### Table of calculated effective hole mass and band gap for crystals of space group P3m1 that contain nitrogen

Calculations with SIESTA at the LDA level yielded the effective hole mass and band gap reported below for 8 crystals of space group P3m1 that contain nitrogen. Prior to these calculations, all structures were relaxed with PBEsol. Unlike the other columns, the mean atomic mass was obtained from the formula rather than from the calculations.

| crystal | hole mass (mₑ) | band gap (eV) | mean atomic mass (u) |
|---|---|---|---|
| AlBN2 | 0.85 | 4.054 | 16 |
| AlB3P2N2 | 0.40 | 0.893 | 19 |
| YAlN2 | 1.80 | 1.869 | 36 |
| AlGa5N6 | 0.53 | 2.292 | 38 |
| YScN2 | 0.44 | 1.172 | 40 |
| YScGaN3 | 0.65 | 0.683 | 41 |
| InAlN2 | 0.43 | 1.093 | 42 |
| AlGaIn4N6 | 0.18 | 0.324 | 53 |

The mean atomic mass tends to decrease as the band gap increases, so that crystals whose band gap is larger mostly show a lower mean atomic mass. For AlGa5N6 and AlB3P2N2 the tendency does not hold. With 2.292 eV, the band gap of AlGa5N6 is larger than the 0.893 eV of AlB3P2N2, yet its mean atomic mass, 38 u, is higher than 19 u. Among the crystals in the table, AlBN2 has the largest band gap (4.054 eV), whereas AlGaIn4N6 has the smallest (0.324 eV).